**Crystals that contain tungsten, mean nearest-neighbour distance, minimum optical phonon frequency and maximum zone-centre phonon frequency without LO shift from calculation**

This table gives mean nearest-neighbour distance, minimum optical phonon frequency and maximum zone-centre phonon frequency without LO shift for 15 crystals that contain tungsten, all values calculated with MACE-MPA-0 in MACE.

```
crystal    structure  mean nearest-neighbour distance (Å)  min. optical phonon at Γ (cm⁻¹)  max. phonon at Γ, no LO shift (cm⁻¹)
TaW             Cmme                                 2.76                               78                                 175.8
TaNb2W2       I4/mmm                                 2.80                               86                                 237.5
Co6WMo         P-6m2                                 2.49                              120                                 250.8
CoW4P         P4/mcc                                 2.46                               57                                 271.9
TaCrWAsP2         Cm                                 2.45                               79                                 310.9
NbWSi3Ge        Amm2                                 2.64                              136                                 369.9
HfWS4            I-4                                 2.29                               68                                 377.1
WP            I4_1md                                 2.44                              116                                 385.1
NbWMoSi6        Imm2                                 2.62                              130                                 395.4
NbWSi4      I4_1/amd                                 2.63                              124                                 402.2
RuWN           I-4m2                                 2.06                             -334                                 471.5
NbCrW2C4        Pmm2                                 2.16                              133                                 615.8
TiAlWC           R3m                                 2.27                              144                                 617.2
Hf2VWO8         C2/m                                 2.04                              -96                                 700.9
V3WO8           Cmmm                                 1.96                             -306                                 740.0
```

TaNb2W2 has the largest mean nearest-neighbour distance in the table, at 2.80 Å, and V3WO8 the smallest, at 1.96 Å. The mean nearest-neighbour distance broadly runs against the maximum zone-centre phonon frequency without LO shift: crystals whose maximum zone-centre phonon frequency without LO shift is higher mostly have a smaller mean nearest-neighbour distance. Although the maximum zone-centre phonon frequency without LO shift of NbWSi4 is higher than that of TaCrWAsP2 (402.2 cm⁻¹ against 310.9 cm⁻¹), its mean nearest-neighbour distance is larger (2.63 Å against 2.45 Å).

Imaginary phonon frequencies are listed in the table as negative values. Their presence shows that the structure is unstable in the given form.